# Computed density of states near the Fermi level, volume per atom and band gap across crystals of space group I4/mmm that contain oxygen

The table lists the density of states near the Fermi level, volume per atom and band gap of 7 crystals of space group I4/mmm that contain oxygen, calculated with r2SCAN+rVV10 in the unnamed code. Of the quantities shown, the mean atomic mass is the one set by the formula alone.

<table>
<tr><th>crystal</th><th>DOS within 0.2 eV of the Fermi level (states/eV per atom)</th><th>mean atomic mass (u)</th><th>volume per atom (Å³)</th><th>band gap (eV)</th></tr>
<tr><td>Pb4Bi2O</td><td>0.19</td><td>180</td><td>28.87</td><td>0.00</td></tr>
<tr><td>Cd4Bi2O</td><td>0.26</td><td>126</td><td>23.33</td><td>0.00</td></tr>
<tr><td>Sr2Ti2Bi2OF2</td><td>0.39</td><td>83</td><td>20.00</td><td>0.00</td></tr>
<tr><td>Sr2Ti2Sb2OF2</td><td>0.39</td><td>63</td><td>19.38</td><td>0.00</td></tr>
<tr><td>Sr2Ti2As2OF2</td><td>0.37</td><td>53</td><td>17.45</td><td>0.00</td></tr>
<tr><td>Sr2Ti2P2OF2</td><td>0.38</td><td>43</td><td>16.81</td><td>0.00</td></tr>
<tr><td>Ti2CO2</td><td>0.09</td><td>28</td><td>12.57</td><td>0.00</td></tr>
</table>

Pb4Bi2O has the largest volume per atom, 28.87 Å³, while Ti2CO2 has the smallest, 12.57 Å³. There is no exception: the mean atomic mass and the volume per atom put the crystals in the same order. Replacing one element by the next heavier one in its group raises the volume per atom each time: Sr2Ti2P2OF2 16.81 Å³, Sr2Ti2As2OF2 17.45 Å³, Sr2Ti2Sb2OF2 19.38 Å³, Sr2Ti2Bi2OF2 20.00 Å³. Averaged over the 3 crystals that contain bismuth, the volume per atom is 24.07 Å³, against 16.55 Å³ for the rest.